**Table of mean nearest-neighbour distance and band gap for crystals of space group R3m**

Listed here are mean nearest-neighbour distance and band gap for 8 crystals of space group R3m. They were obtained from calculations with VASP at the r2SCAN+rVV10 level.

| crystal | mean nearest-neighbour distance (Å) | band gap (eV) |
|---|---|---|
| GeSb2Te3S | 2.90 | 0.358 |
| Ge4SnTe4Se | 2.82 | 0.586 |
| ScInN2 | 2.11 | 1.586 |
| Al2PN | 2.02 | 0.000 |
| ScGaN2 | 1.99 | 2.493 |
| GeC | 1.98 | 2.232 |
| ScAlN2 | 1.95 | 3.384 |
| AlInO3 | 1.93 | 2.889 |

The mean nearest-neighbour distance and the band gap broadly move in opposite directions: a larger mean nearest-neighbour distance usually comes with a smaller band gap. Ge4SnTe4Se and Al2PN do not follow this tendency. Ge4SnTe4Se has the larger mean nearest-neighbour distance (2.82 Å against 2.02 Å), but its band gap (0.586 eV) is larger than that of Al2PN (0.000 eV). Of the crystals listed, GeSb2Te3S has the largest mean nearest-neighbour distance, at 2.90 Å, and AlInO3 the smallest, at 1.93 Å.